Band gap, mean nearest-neighbour distance and formation energy of crystals of space group R3: calculated values

Calculations with revTPSS in VASP 6.6.1 gave the band gap, mean nearest-neighbour distance and formation energy shown below for 11 crystals of space group R3.

\begin{tabular}{lrrr}
\hline
crystal & band gap (eV) & mean nearest-neighbour distance (Å) & formation energy (eV/atom) \\
\hline
Al3Ga3WO12 & 3.0 & 1.898 & -2.279 \\
Co4Si3Ge & 0.0 & 2.314 & -0.622 \\
Al3InO6 & 3.6 & 1.903 & -2.672 \\
GaIn3S6 & 0.6 & 2.507 & -0.556 \\
Li2HfTeO6 & 3.4 & 1.958 & -2.186 \\
Li2SnTeO6 & 2.1 & 1.959 & -1.618 \\
Li2TiTeO6 & 2.5 & 1.930 & -2.032 \\
Ru4Si3Ge & 0.2 & 2.404 & -0.644 \\
Li2ZrTeO6 & 3.2 & 1.961 & -2.152 \\
Ga3In3WO12 & 2.1 & 1.957 & -1.732 \\
Sc3Ga3WO12 & 3.3 & 1.940 & -2.536 \\
\hline
\end{tabular}

Crystals with a higher formation energy mostly have a smaller band gap. GaIn3S6 departs from the tendency relative to Co4Si3Ge: a higher formation energy (-0.556 eV/atom against -0.622 eV/atom) with a larger band gap (0.6 eV against 0.0 eV).

Series with one element exchanged down a group: Li2TiTeO6 2.5 eV, Li2ZrTeO6 3.2 eV, Li2HfTeO6 3.4 eV. The band gap rises at each step. For the 8 crystals that contain oxygen, the mean band gap is 2.9 eV, compared with 0.3 eV for the others. The band gap ranges from 0.0 eV for Co4Si3Ge to 3.6 eV for Al3InO6.